### Computed maximum shift of a host atom, defect formation energy and density of states near the Fermi level for a set of carbon interstitials in crystals that contain carbon

For 12 carbon interstitials in crystals that contain carbon, the maximum shift of a host atom, defect formation energy and density of states near the Fermi level were calculated with PBEsol in VASP 6.6.1. The results follow.

| crystal | crystal structure | defect | max. shift of a host atom (Å) | defect formation energy (eV) | DOS within 0.4 eV of the Fermi level (states/eV per atom) |
|---|---|---|---|---|---|
| ScBC | P6_3/mmc | C interstitial, cell of 25 atoms | 0.68 | 5.78 | 0.189 |
| TaNbC2 | R-3m | C interstitial, cell of 29 atoms | 0.35 | 4.99 | 0.326 |
| HfNb3C4 | R-3m | C interstitial, cell of 33 atoms | 0.34 | 4.53 | 0.310 |
| Zr4CN3 | Pm-3m | C interstitial, cell of 33 atoms | 1.39 | 4.51 | 0.265 |
| Hf2NbCN2 | P3m1 | C interstitial, cell of 25 atoms | 0.20 | 4.26 | 0.282 |
| HfTiCN | P4/mmm | C interstitial, cell of 33 atoms | 0.33 | 3.66 | 0.289 |
| TaC | NiAs type | C interstitial, cell of 37 atoms | 0.17 | 2.92 | 0.404 |
| Ti2InC | P6_3/mmc | C interstitial, cell of 33 atoms | 0.18 | 2.69 | 0.439 |
| Mn3W3C | Fd-3m | C interstitial, cell of 29 atoms | 0.50 | 1.52 | 0.871 |
| NbMoC2 | P-3m1 | C interstitial, cell of 37 atoms | 0.08 | 1.12 | 0.499 |
| Hf5NbAl2C4 | P3m1 | C interstitial, cell of 37 atoms | 0.17 | 0.64 | 0.284 |
| Ta2C | CdI2 type | C interstitial, −1.5% biaxial strain in the (0001) plane, cell of 28 atoms | 0.15 | -0.54 | 0.272 |

Of all entries, the C interstitial in Zr4CN3 has the largest maximum shift of a host atom, at 1.39 Å. The C interstitial in NbMoC2 has the smallest, at 0.08 Å. A larger maximum shift of a host atom generally goes with a higher defect formation energy. An exception is the C interstitial in Mn3W3C. With a larger maximum shift of a host atom than the C interstitial in Hf2NbCN2 (0.50 Å and 0.20 Å), it has the lower defect formation energy (1.52 eV and 4.26 eV). For the 3 entries that contain nitrogen, the mean maximum shift of a host atom comes to 0.64 Å. For the rest it is 0.29 Å.

The defects carry no charge. Atoms removed or added are exchanged with the pure elements.